# Crystals of four elements: calculated density and volume per atom

Using UPET 0.3.1 at the PET-OMat-S level, we have calculated the density and volume per atom of 14 crystals of four elements. The results are collected in the table below.

```
crystal      structure  density (g/cm³)  volume per atom (Å³)
K3NaCrCl6         R-3m             2.03                  30.1
Zr2SiGeO8          R3m             2.29                  24.9
ZrWSn2S8          C2/m             4.39                  24.2
Al5SbAs2P2        Imm2             3.29                  23.6
Zn3CdSe2S2        Fmm2             4.73                  23.3
La2Pt2SiGe        Pmm2             9.29                  22.9
ScAlCdAu         F-43m             8.29                  19.1
Cu3Ag2PdSn2         Pm             9.46                  16.5
CoPtRuSi6        P-3m1             6.54                  14.8
Ti2PbCN2          P3m1             7.38                  12.9
Zr2HfTiN4         Pmm2             8.44                  11.4
MnFe3CoNi3       P-4m2             8.49                  11.2
Ta2W3MoC6           Cm            13.80                  10.8
LaScAl2O6          R32             5.27                  10.5
```

The density and the volume per atom broadly move in opposite directions: where the former is higher, the latter is usually smaller. One exception is La2Pt2SiGe relative to LaScAl2O6. The density is 9.29 g/cm³ for La2Pt2SiGe and 5.27 g/cm³ for LaScAl2O6, but the volume per atom of La2Pt2SiGe, 22.9 Å³, is larger than the 10.5 Å³ of LaScAl2O6. The atoms of La2Pt2SiGe are heavier on average than those of LaScAl2O6 (128 u against 33 u), and this accounts for its greater density in spite of its larger volume per atom. A second counter-example is provided by Cu3Ag2PdSn2 and Zr2HfTiN4, where Cu3Ag2PdSn2 has the higher density (9.46 g/cm³ and 8.44 g/cm³, respectively) but its volume per atom is larger (16.5 Å³ and 11.4 Å³, respectively). Cu3Ag2PdSn2 exhibits the larger volume per atom yet the higher density, a result attributable to its mean atomic mass of 94 u, compared with 58 u for Zr2HfTiN4. Across the table, the volume per atom spans from 10.5 Å³ in LaScAl2O6 up to 30.1 Å³ in K3NaCrCl6.